Maximum atomic spin moment and density of states near the Fermi level of point defects in crystals that contain nickel

Here are 7 point defects in crystals that contain nickel with their maximum atomic spin moment and density of states near the Fermi level. Every value comes from a PBEsol calculation in FLEUR.

| crystal | crystal structure | defect | max. spin moment of an atom (μB) | DOS within 0.4 eV of the Fermi level (states/eV per atom) |
|---|---|---|---|---|
| FeNi4Pt | P3m1 | 6.25% Li | 2.55 | 1.2 |
| FeNi | C2 | 16.7% Co | 2.62 | 1.0 |
| FeNiPdPt | Pmmm | 12.5% Ga | 3.16 | 0.9 |
| NbCo2Ni | P4/mmm | 25% Zr | 0.51 | 0.8 |
| NiO | rock salt | 25% Li | 0.00 | 0.7 |
| NiCu3 | Cu3Au type | 16.7% Mn | 3.42 | 0.4 |
| NiGe | Pnma | 25% Fe | 0.85 | 0.4 |

Plot maximum atomic spin moment against density of states near the Fermi level for this set and you get a scatter without an obvious trend. The mean maximum atomic spin moment is 2.78 μB for the 3 crystals that contain iron and 1.20 μB for all the others.